### Table of densities for crystals of two elements

The table lists the densities of 15 crystals of two elements, calculated with LDA in GPAW. Unlike the other columns, the mean atomic mass is fixed by the formula alone.

```
crystal  structure  density (g/cm³)  mean atomic mass (u)
Bi2Te3        R-3m             8.19                 160.2
W2N           R-3m            18.13                 127.2
SnTe     rock salt             6.81                 123.2
Ag2Se       I4/mmm             8.17                  98.2
NiSn     CsCl type             9.74                  88.7
InP      rock salt             6.11                  72.9
Ge11C         P3m1             5.46                  67.6
NiGe        P6/mmm             8.15                  65.7
SnC      rock salt             8.38                  65.4
MgRh     CsCl type             7.41                  63.6
SiSe2       rutile             5.04                  62.0
BAs           Fmm2             3.91                  42.9
Al5Co2        C2/m             4.55                  36.1
Si7C          Amm2             2.54                  26.1
LiH      rock salt             0.86                   4.0
```

Of all entries, W2N has the highest density (18.13 g/cm³). The lowest belongs to LiH (0.86 g/cm³). Most crystals with a higher density also show a higher mean atomic mass. One exception is SnC against SnTe: SnC has the higher density (8.38 g/cm³ against 6.81 g/cm³), yet its mean atomic mass is lower (65.4 u against 123.2 u). SnTe has the heavier atoms but is the less dense of the two. The reason is the room its atoms take up, with a volume per atom of 30.02 Å³ against 12.95 Å³ for SnC. Density is mean atomic mass over volume per atom, so the larger volume outweighs the higher mass. The density of Bi2Te3, 8.19 g/cm³, is close to that of NiGe, 8.15 g/cm³. Their mean atomic masses differ clearly: 160.2 u against 65.7 u.

As a rule, LDA volumes are slightly smaller than measured, so the densities are slightly high.